We calculated the mean nearest-neighbour distance and surface energy for 17 films with (110) faces with PET-OMAD-S in UPET, and the results are listed below.

| crystal | crystal structure | film | mean nearest-neighbour distance (Å) | surface energy (J/m²) |
|---|---|---|---|---|
| Mo(110) | bcc | 15.7 Å | 2.666 | 2.99 |
| TiSiGe(110) | F222 | 6.3 Å | 2.440 | 1.83 |
| Al2Cu(110) | antifluorite | 10.1 Å | 2.469 | 1.42 |
| ScAuSn(110) | half-Heusler | 11.3 Å | 2.733 | 1.37 |
| CuAu3(110) | P4/mmm | 6.1 Å | 2.680 | 1.33 |
| AlGaO3(110) | C2/m | 5.8 Å | 1.803 | 1.22 |
| NbSb2(110) | C2/m | 6.7 Å | 2.830 | 1.15 |
| Sc2Si2O7(110) | C2/m | 10.1 Å | 1.711 | 0.94 |
| AlPO4(110) | C222_1 | 10.2 Å | 1.580 | 0.90 |
| GaP(110) | zinc blende | 15.6 Å | 2.339 | 0.88 |
| CoTe2(110) | Pa-3 | 6.7 Å | 2.479 | 0.77 |
| InP(110) | zinc blende | 12.5 Å | 2.525 | 0.69 |
| AgGaS2(110) | I-42d | 6.1 Å | 2.279 | 0.42 |
| RbBr(110) | CsCl type | 17.3 Å | 3.498 | 0.16 |
| Cs2SiF6(110) | Fm-3m | 6.3 Å | 1.997 | 0.14 |
| CuBr(110) | zinc blende | 4.0 Å | 2.332 | 0.12 |
| CsRb3(110) | Fm-3m | 8.0 Å | 4.824 | 0.04 |

The mean nearest-neighbour distance runs from 1.580 Å for AlPO4(110) up to 4.824 Å for CsRb3(110). In this table, the mean nearest-neighbour distance and the surface energy are not related in any clear way. For Mo(110), the mean nearest-neighbour distance is 2.666 Å and the surface energy is 2.99 J/m². For CuAu3(110), the mean nearest-neighbour distance is close at 2.680 Å, but the surface energy is clearly different at 1.33 J/m².